Calculated distance to the site's neighbours and change in volume per atom of aluminium-doped crystals

The table below summarises the distance to the site's neighbours and change in volume per atom of 14 aluminium-doped crystals. All values were obtained from PBEsol calculations performed in VASP 6.6.1.

```
crystal	crystal structure	defect	mean distance to neighbours (Å)	change in volume (%)
MoB2	P6/mmm	Al-doped, cell of 24 atoms	2.00	5.061
MgZnTe2	R3m	Al-doped, cell of 28 atoms	2.74	1.468
Li4Zn4As3P	P-43m	Al-doped, cell of 24 atoms	2.51	1.108
SiC	R3m	Al-doped, cell of 40 atoms	1.98	0.809
Si5Ge2	R3m	Al-doped, cell of 42 atoms	2.43	0.503
Rb2MnF4	I4/mmm	Al-doped, cell of 28 atoms	1.84	0.423
MgZn5O6	C222	Al-doped, cell of 24 atoms	1.81	-0.129
Cd4Te3Se	R3m	Al-doped, cell of 32 atoms	2.56	-0.267
ZrTiPb2O6	P4mm	Al-doped, cell of 30 atoms	1.82	-0.280
Hf2SnC	P6_3/mmc	Al-doped, cell of 32 atoms	3.16	-0.627
MgCu	CsCl type	Al-doped, cell of 32 atoms	2.58	-1.048
ZrC	P6_3mc	Al-doped, cell of 36 atoms	2.09	-1.246
Si3Pb	P-4m2	Al-doped, cell of 32 atoms	2.44	-1.492
Cr2CdSe4	spinel	Al-doped, cell of 28 atoms	2.45	-1.513
```

The largest distance to the site's neighbours in the table belongs to Al-doped Hf2SnC (3.16 Å), and the smallest to Al-doped MgZn5O6 (1.81 Å). The distance to the site's neighbours and the change in volume per atom do not appear to be related in any systematic way here.